The table below lists the band gaps of 9 crystals of three elements, calculated with PBEsol0 in VASP. Structural relaxation was carried out separately, with PBE+D3(BJ), before the present calculations. The column for mean atomic mass requires no calculation of the kind described above. It is determined by the formula.

```
crystal  structure  band gap (eV)  mean atomic mass (u)
TaAlCl8         P2          4.609                 49.15
BiSbS3      P2_1/m          1.525                 85.38
HfSeS        P-3m1          1.429                 96.51
ZnSnO2        P4mm          2.867                 54.02
Y2GeI2        C2/m          1.165                100.85
Al4SeS3      P-3m1          2.587                 35.38
CdSnO2        P4mm          1.776                 65.78
TaInCl8         P2          4.511                 57.94
MgSnO2        P4mm          2.862                 43.75
```

In most cases, a crystal with a higher mean atomic mass has a smaller band gap. Comparing TaInCl8 with Al4SeS3 gives a counterexample. The mean atomic mass is higher for TaInCl8 (57.94 u against 35.38 u), while the band gap is larger (4.511 eV against 2.587 eV). Of the crystals in the table, TaAlCl8 has the largest band gap (4.609 eV) and Y2GeI2 the smallest (1.165 eV).